For 17 crystals of space group P1, the mean nearest-neighbour distance and density were calculated with PET-OMat-S using UPET. The results are collected in the following table. The mean atomic mass in the table is not a calculated result but follows directly from the chemical formula.

| crystal | mean atomic mass (u) | mean nearest-neighbour distance (Å) | density (g/cm³) |
|---|---|---|---|
| Al3In2BN6 | 33.8 | 1.8213 | 5.0 |
| Ga6Sb2As3P | 76.5 | 2.4831 | 5.0 |
| Fe4Sb3AsS4 | 66.0 | 2.3007 | 6.8 |
| Hf2Sn2TeSe4S3 | 94.5 | 2.4844 | 4.6 |
| Si10GeSn8C | 65.8 | 2.3752 | 4.4 |
| K2Li8TaNbO10 | 25.8 | 2.0070 | 3.8 |
| CsSrI3 | 120.2 | 3.4092 | 3.6 |
| AlGaIn3Sb5 | 105.0 | 2.7497 | 5.2 |
| AlGaIn2SeS5 | 56.6 | 2.4707 | 4.5 |
| SiGe2Pb | 95.1 | 2.5133 | 5.8 |
| AuPtGe7Sn | 101.9 | 2.6564 | 8.5 |
| Al2GaInSb4 | 90.7 | 2.7152 | 4.8 |
| AlIn4SbAs4 | 90.8 | 2.6050 | 5.1 |
| SiGe10Pb | 80.1 | 2.5287 | 5.9 |
| AlBP2 | 24.9 | 2.0888 | 2.6 |
| Mg2Zn2Si4P3N5 | 28.4 | 1.9446 | 3.4 |
| Pd5Pt3Se8 | 109.3 | 2.4616 | 8.9 |

Among the entries, CsSrI3 has the largest mean nearest-neighbour distance, at 3.4092 Å, and Al3In2BN6 has the smallest mean nearest-neighbour distance, at 1.8213 Å. Crystals with a higher mean atomic mass tend to have a larger mean nearest-neighbour distance as well, although the relation is not strict. The trend does not hold for all pairs. The mean atomic mass of Pd5Pt3Se8 is higher than that of Al2GaInSb4 (109.3 u against 90.7 u), but its mean nearest-neighbour distance is smaller (2.4616 Å against 2.7152 Å).